## Computed band gap, formation energy and volume per atom for a set of crystals that contain lutetium

The table below gives the band gap, formation energy and volume per atom for 10 crystals that contain lutetium. All values were obtained from RPBE calculations carried out in VASP.

| crystal | structure | band gap (eV) | formation energy (eV/atom) | volume per atom (Å³) |
|---|---|---|---|---|
| LuYIr6C4 | P6/mmm | 0.000 | 0.102 | 13.310 |
| LuYIr6BC3 | P-6m2 | 0.000 | -0.096 | 13.424 |
| LuYIr6B2C2 | P-6m2 | 0.000 | -0.293 | 13.492 |
| LuYIr6B3C | P-6m2 | 0.000 | -0.487 | 13.603 |
| LuYIr6B4 | P6/mmm | 0.000 | -0.675 | 13.691 |
| LuScN2 | P4/mmm | 0.168 | -1.693 | 12.808 |
| Na2LaLuO4 | I-4m2 | 3.547 | -2.624 | 15.194 |
| LaLu2YO6 | P4/mmm | 2.112 | -2.894 | 15.203 |
| LuTaO4 | P-4m2 | 2.515 | -2.909 | 11.600 |
| LaLuAl2O6 | R32 | 4.888 | -3.081 | 10.917 |

The 4 crystals that contain oxygen have a mean band gap of 3.266 eV, compared with 0.028 eV for the remaining crystals. In general, the formation energy decreases as the band gap increases, so that a larger band gap mostly goes with a lower formation energy. Comparing Na2LaLuO4 and LaLu2YO6 shows a deviation from this behaviour, since Na2LaLuO4 combines a larger band gap (3.547 eV against 2.112 eV) with a formation energy that is higher (-2.624 eV/atom against -2.894 eV/atom).